This table reports calculated maximum gap near the Fermi level and maximum atomic spin moment for 6 point defects in crystals that contain carbon. All values come from PBEsol calculations performed in SIESTA 5.4.2. The calculations were performed on structures that had been relaxed with r2SCAN beforehand.

```json
[
  {"crystal": "SiCO4", "crystal structure": "P2_1", "defect": "Al-doped, cell of 24 atoms", "max. gap near the Fermi level (eV)": 5.977, "max. spin moment of an atom (μB)": 0.2},
  {"crystal": "CuBC4N4", "crystal structure": "P-43m", "defect": "In-doped, cell of 40 atoms", "max. gap near the Fermi level (eV)": 2.523, "max. spin moment of an atom (μB)": 0.3},
  {"crystal": "MgCN2", "crystal structure": "R-3m", "defect": "far pair of Ge dopants, cell of 64 atoms", "max. gap near the Fermi level (eV)": 1.861, "max. spin moment of an atom (μB)": 0.4},
  {"crystal": "TiSiC2", "crystal structure": "Cm", "defect": "P-doped, cell of 40 atoms", "max. gap near the Fermi level (eV)": 0.617, "max. spin moment of an atom (μB)": 0.2},
  {"crystal": "MnCN2", "crystal structure": "R-3m", "defect": "As-doped, cell of 32 atoms", "max. gap near the Fermi level (eV)": 0.612, "max. spin moment of an atom (μB)": 4.5},
  {"crystal": "SiC", "crystal structure": "P6_3mc", "defect": "Mn-doped, cell of 32 atoms", "max. gap near the Fermi level (eV)": 0.538, "max. spin moment of an atom (μB)": 2.8}
]
```

For most pairs of crystals in the table, the one with the larger maximum gap near the Fermi level has the smaller maximum atomic spin moment. In-doped CuBC4N4 and P-doped TiSiC2 go against this tendency. In-doped CuBC4N4 has the larger maximum gap near the Fermi level of the two (2.523 eV against 0.617 eV). Yet its maximum atomic spin moment is larger: 0.3 μB against 0.2 μB. A comparison of P-doped TiSiC2 and As-doped MnCN2 shows that a nearly equal maximum gap near the Fermi level (0.617 eV, 0.612 eV) can go with a clearly different maximum atomic spin moment (0.2 μB, 4.5 μB).